The band gap, volume per atom and density of 13 crystals of three elements were calculated with PBE+D3(BJ) in Quantum ESPRESSO 7.5 and are tabulated below.

| crystal | structure | band gap (eV) | volume per atom (Å³) | density (g/cm³) |
|---|---|---|---|---|
| Mg2SbI | R3m | 0.367 | 34.914 | 3.5 |
| CaSi2Ge2 | P-3m1 | 0.000 | 20.595 | 3.9 |
| CdBrCl | Pmm2 | 2.442 | 30.938 | 4.1 |
| GaSbP2 | P3m1 | 0.000 | 24.961 | 4.2 |
| Ga2SeS | P-3m1 | 1.189 | 22.977 | 4.5 |
| MgI2O6 | P3 | 3.300 | 14.245 | 4.8 |
| CuSbS2 | Pnma | 0.654 | 20.041 | 5.2 |
| In4Se3S | Pm | 0.369 | 28.431 | 5.3 |
| MgZn2O3 | P-3m1 | 1.972 | 9.688 | 5.8 |
| ZnGeN2 | R3m | 0.000 | 11.682 | 5.9 |
| CdHgBr4 | C2/m | 1.752 | 29.588 | 5.9 |
| CuSbSe2 | Pnma | 0.410 | 22.993 | 6.2 |
| InBiSe3 | C2/m | 0.455 | 26.600 | 7.0 |

The table shows no clear relation between band gap and density. The band gap of Mg2SbI (0.367 eV) is close to that of In4Se3S (0.369 eV), while the density is 3.5 g/cm³ and 5.3 g/cm³ respectively. For the 3 crystals that contain magnesium, the mean band gap is 1.880 eV, against 0.727 eV for the others.